This table lists the band gaps of 13 crystals that contain gallium, calculated with PBE in Quantum ESPRESSO. The geometries used here were obtained from an earlier relaxation with PBEsol. Unlike the other columns, the mean atomic mass is obtained from the formula alone.

| crystal | structure | band gap (eV) | mean atomic mass (u) |
|---|---|---|---|
| GaIn3P4 | Amm2 | 0.62 | 67.3 |
| GaIn3Sb4 | Amm2 | 0.00 | 112.7 |
| Sc3Ga2N5 | R-3m | 0.95 | 34.4 |
| AlGa2InP4 | Pm | 1.31 | 50.6 |
| GaAgHg2S4 | Pmn2_1 | 0.22 | 88.4 |
| Rb2GaAuH6 | Fm-3m | 0.00 | 44.4 |
| YGa2InN4 | R3m | 1.02 | 49.9 |
| ScAl4GaN6 | Cm | 3.43 | 25.6 |
| Al7GaP8 | R3m | 1.51 | 31.6 |
| GaInP2 | R3m | 0.73 | 61.6 |
| Ga3InSb3As | Cm | 0.00 | 95.5 |
| Ta2AlGa | Pmmm | 0.00 | 114.7 |
| Ga3AsPN | P3m1 | 0.00 | 54.8 |

Of the crystals listed, 4 contain aluminium. Their mean band gap is 1.56 eV, against 0.39 eV for the remainder. In general, a larger band gap is accompanied by a lower mean atomic mass, with some exceptions. GaIn3P4 and Rb2GaAuH6 run against the tendency: with a band gap of 0.62 eV against 0.00 eV, GaIn3P4 has the larger band gap, whereas its mean atomic mass, 67.3 u against 44.4 u, is higher.

Band gaps calculated with PBE are usually smaller than measured ones.